I calculated the shear modulus, volume per atom, transverse speed of sound and maximum zone-centre phonon frequency without LO shift of 12 crystals that contain ruthenium with r2SCAN in the unnamed code and list the results in the table below.

```
crystal,shear modulus (GPa),volume per atom (Å³),transverse speed of sound (km/s),"max. phonon at Γ, no LO shift (cm⁻¹)"
PaInRu2 (Heusler),37.17,18.387,1.7,159
PdRuGe (half-Heusler),53.58,15.841,2.3,251
AlCuRu2 (Pmm2),75.38,13.255,2.9,350
TaRuWMo (F-43m),124.58,15.664,2.9,241
RuWSi (half-Heusler),89.66,16.195,2.9,315
RuSiGe (P4/nmm),89.88,15.137,3.5,453
NiRu3 (P-6m2),152.30,12.885,3.6,274
Ti3Ru2 (I4/mmm),103.15,14.816,3.6,332
RuSi (P2_13),113.59,13.018,3.7,446
RuAs2 (Pnnm),119.62,16.858,3.8,303
Zr3RuN4 (I4/mmm),113.50,11.587,3.8,573
RuW2MoC4 (Pmm2),248.68,10.218,4.5,734
```

At the upper end of the transverse speed of sound values lies RuW2MoC4 with 4.5 km/s. At the lower end lies PaInRu2 with 1.7 km/s. A higher shear modulus mostly goes along with a higher transverse speed of sound in this set. Compare TaRuWMo and Ti3Ru2. The shear modulus of TaRuWMo is higher (124.58 GPa against 103.15 GPa), but its transverse speed of sound is lower (2.9 km/s against 3.6 km/s), contrary to the tendency.